Below are 7 crystals that contain niobium with their effective hole mass, formation energy and minimum direct gap, as calculated in VASP 6.6.1 with PBE.

\begin{tabular}{lrrrr}
\hline
crystal & structure & hole mass (mₑ) & formation energy (eV/atom) & minimum direct gap (eV) \\
\hline
Y2TaNbO8 & C2 & 1.81 & -3.25 & 3.978 \\
YTaNbAlO8 & P2 & 1.89 & -3.00 & 3.518 \\
Nb2PbO6 & R3 & 2.22 & -2.43 & 2.786 \\
Li2Nb2PbO7 & I4/mmm & 1.09 & -2.36 & 2.205 \\
NbGaSn2O6 & P4/mmm & 0.38 & -1.77 & 0.932 \\
Li2NbBiO6 & Amm2 & 3.28 & -1.72 & 0.423 \\
TaNbSe5 & Cm & 1.14 & -0.47 & 0.687 \\
\hline
\end{tabular}

In terms of formation energy, Y2TaNbO8 sits at the low end with -3.25 eV/atom and TaNbSe5 at the high end with -0.47 eV/atom. There is a rough trend that the minimum direct gap is smaller where the formation energy is higher. TaNbSe5 and Li2NbBiO6 go the other way. Although the formation energy of TaNbSe5 (-0.47 eV/atom) is higher than that of Li2NbBiO6 (-1.72 eV/atom), the minimum direct gap of TaNbSe5 (0.687 eV) is larger than that of Li2NbBiO6 (0.423 eV).